Below are the work function and mean nearest-neighbour distance for 13 films with (001) faces, calculated with PBEsol as implemented in VASP.

| crystal | crystal structure | film | work function (eV) | mean nearest-neighbour distance (Å) |
|---|---|---|---|---|
| NiCu6(001) | – | 8 Å, Cu at the surface | 4.65 | 2.46 |
| TaAlSi(001) | – | 8 Å, Al at the surface | 3.22 | 2.67 |
| GaIn3Bi4(001) | I-42m | 4.9 Å | 4.63 | 2.98 |
| Cr5Se4O6(001) | – | 7 Å, Se at the surface | 4.70 | 1.91 |
| Ti2N(001) | rutile | 4.5 Å | 3.53 | 1.95 |
| Ni3Se4(001) | C2/m | 5.3 Å | 5.17 | 2.21 |
| MgAlPt2(001) | – | 10 Å, Mg at the surface | 4.02 | 2.55 |
| Al2Cu(001) | Immm | 4.1 Å | 4.45 | 2.70 |
| ZrTi4N5(001) | Immm | 22.8 Å | 3.04 | 2.08 |
| Co2P(001) | Pnma | 13.1 Å | 4.94 | 2.17 |
| Pt(001) | fcc | 7.8 Å | 5.78 | 2.73 |
| Al12Mo(001) | Im-3 | 3.8 Å | 4.22 | 2.67 |
| RuO2(001) | rutile | 7.7 Å | 4.37 | 1.88 |

There is no obvious connection between the mean nearest-neighbour distance and the work function across these crystals.